Exercise on crystals that contain tantalum: mean nearest-neighbour distance, elastic constant C12, elastic constant C11 and elastic constant C44

We start from 8 crystals that contain tantalum. For each of them the table gives the mean nearest-neighbour distance, elastic constant C12, elastic constant C11 and elastic constant C44, calculated at the MACE-MPA-0 level with MACE 0.3.16.

```
crystal,mean nearest-neighbour distance (Å),C12 (GPa),C11 (GPa),C44 (GPa)
HfTa3P2C2 (P3m1),2.36,141.7,351.1,92
Ta5NbN6 (P-62m),2.07,327.5,471.2,92
HfTa3As2C2 (P3m1),2.38,163.4,339.1,90
Li2TaOsO6 (R3),1.98,54.6,214.7,90
TaNbCo8Mo2 (P3m1),2.47,159.9,347.1,77
Ba4ScTa2SbO12 (P4/mmm),2.20,83.6,226.4,61
TaCu2 (P6/mmm),2.52,136.2,309.3,46
TaPtSi (half-Heusler),2.58,226.0,294.8,12
```

In most cases, the crystal with the higher elastic constant C44 has the smaller mean nearest-neighbour distance. A counterexample is found in HfTa3P2C2 and Li2TaOsO6: 92 GPa against 90 GPa in elastic constant C44, so HfTa3P2C2 has the higher elastic constant C44, but 2.36 Å against 1.98 Å in mean nearest-neighbour distance, so its mean nearest-neighbour distance is larger. One more exception: the elastic constant C44 is higher for HfTa3As2C2 (90 GPa) than for Ba4ScTa2SbO12 (61 GPa), but the mean nearest-neighbour distance of HfTa3As2C2, 2.38 Å, is larger than the 2.20 Å found for Ba4ScTa2SbO12. The mean nearest-neighbour distance is largest for TaPtSi, at 2.58 Å, and smallest for Li2TaOsO6, at 1.98 Å.